Below are calculated values of the maximum gap near the Fermi level and maximum atomic spin moment for 6 point defects in crystals that contain phosphorus, obtained with PBE+D3(BJ) in Quantum ESPRESSO 7.5.

| crystal | crystal structure | defect | max. gap near the Fermi level (eV) | max. spin moment of an atom (μB) |
|---|---|---|---|---|
| PI3 | R-3 | I vacancy, cell of 31 atoms | 0.7 | 0.39 |
| AsPN2F4 | Cm | O-doped, cell of 24 atoms | 2.6 | 0.13 |
| AlPS4 | P222 | Al vacancy (site 1 of 2), cell of 23 atoms | 1.4 | 0.18 |
| GaBPN | P-6m2 | P vacancy, cell of 35 atoms | 0.2 | 0.08 |
| AlBPN | P-6m2 | C-doped, cell of 48 atoms | 0.4 | 0.37 |
| AlB3P2N2 | Cm | B vacancy (site 1 of 3), cell of 31 atoms | 0.8 | 0.13 |

The maximum gap near the Fermi level is largest for O-doped AsPN2F4 (2.6 eV) and smallest for the P vacancy in GaBPN (0.2 eV). The maximum gap near the Fermi level does not follow the maximum atomic spin moment in any evident way here. Taken as a group, the 3 crystals that contain boron average 0.5 eV in maximum gap near the Fermi level, against 1.6 eV for all other entries.